The maximum shift of a host atom, defect formation energy and outward shift of the neighbours given below were computed for 9 point defects in crystals that contain antimony at the PBE level, with VASP used for all runs.

| crystal | crystal structure | defect | max. shift of a host atom (Å) | defect formation energy (eV) | mean outward shift of neighbours (Å) |
|---|---|---|---|---|---|
| Sb2Te2Se | Pm | Te vacancy (site 1 of 4), cell of 29 atoms | 0.536 | 1.210 | −0.1 |
| AlInSbAs | R3m | Al-on-In antisite, cell of 28 atoms | 0.150 | −0.235 | −0.1 |
| CoSb3 | Im-3 | Co vacancy, cell of 31 atoms | 0.055 | 1.454 | 0.0 |
| GeSb2Te2Se2 | – | Se vacancy (6-fold site), sheet, cell of 27 atoms | 0.164 | 1.567 | 0.0 |
| YPdSb | half-Heusler | Y vacancy, cell of 23 atoms | 0.045 | 4.139 | 0.0 |
| Al2SbAs | R3m | As-on-Al antisite (next to 3 As and 1 Sb), cell of 28 atoms | 0.180 | 1.629 | 0.1 |
| Ga2In3Sb2As3 | R3m | In-on-Ga antisite (next to 1 As and 3 Sb), cell of 30 atoms | 0.142 | 0.227 | 0.1 |
| Al2SbP | P-4m2 | Al-on-P antisite, cell of 32 atoms | 0.263 | 2.888 | 0.2 |
| Al2Ga3SbAs4 | R3m | Sb-on-Ga antisite (site 1 of 3), cell of 30 atoms | 0.297 | 2.127 | 0.3 |

The largest maximum shift of a host atom in the table is found for the Te vacancy in Sb2Te2Se (0.536 Å), and the smallest maximum shift of a host atom for the Y vacancy in YPdSb (0.045 Å). The values of maximum shift of a host atom show no clear dependence on outward shift of the neighbours here. All defects are taken as neutral, with energies given relative to the pure elements as the source and sink of atoms.